# Computed elastic constant C44, minimum optical phonon frequency, formation energy and shear modulus for crystals that contain lead

For 10 crystals that contain lead, the elastic constant C44, minimum optical phonon frequency, formation energy and shear modulus given here were obtained from SevenNet-0 calculations carried out with SevenNet 0.13.0.

| crystal | structure | C44 (GPa) | min. optical phonon at Γ (cm⁻¹) | formation energy (eV/atom) | shear modulus (GPa) |
|---|---|---|---|---|---|
| Si5Ge2Pb | R3m | 2.1 | 30.35 | 0.19 | 10 |
| Rb2PbSeSO6 | R-3m | 6.5 | 25.81 | −1.45 | 9 |
| YGaPb | P-62m | 7.0 | 33.15 | −0.46 | 6 |
| YbPbTe2 | R-3m | 25.7 | 41.72 | −1.03 | 19 |
| Zr2SnPbO6 | R3m | 29.5 | 39.59 | −2.47 | 41 |
| SnPb6Se7 | R-3 | 31.0 | 18.08 | −0.55 | 18 |
| FeCo2Pb | Heusler | 37.1 | 138.75 | 0.32 | 23 |
| Nb6GaPb | Pm-3 | 40.6 | 92.27 | −0.04 | 48 |
| Sr2TiPbO6 | Fm-3m | 54.9 | −159.13 | −2.40 | 63 |
| PbTiO3 | cubic perovskite | 85.0 | −184.49 | −2.32 | 84 |

- Among the entries, PbTiO3 has the highest elastic constant C44 at 85.0 GPa, while Si5Ge2Pb has the lowest, at 2.1 GPa.
- There is a general tendency for the elastic constant C44 to be higher in crystals whose shear modulus is higher.
- Si5Ge2Pb and YGaPb go against this: Si5Ge2Pb has the higher shear modulus of the two (10 GPa against 6 GPa), yet its elastic constant C44 is lower (2.1 GPa against 7.0 GPa).

The phonon frequencies are listed with imaginary values written as negative numbers, so any negative entry shows that the structure is unstable in this form.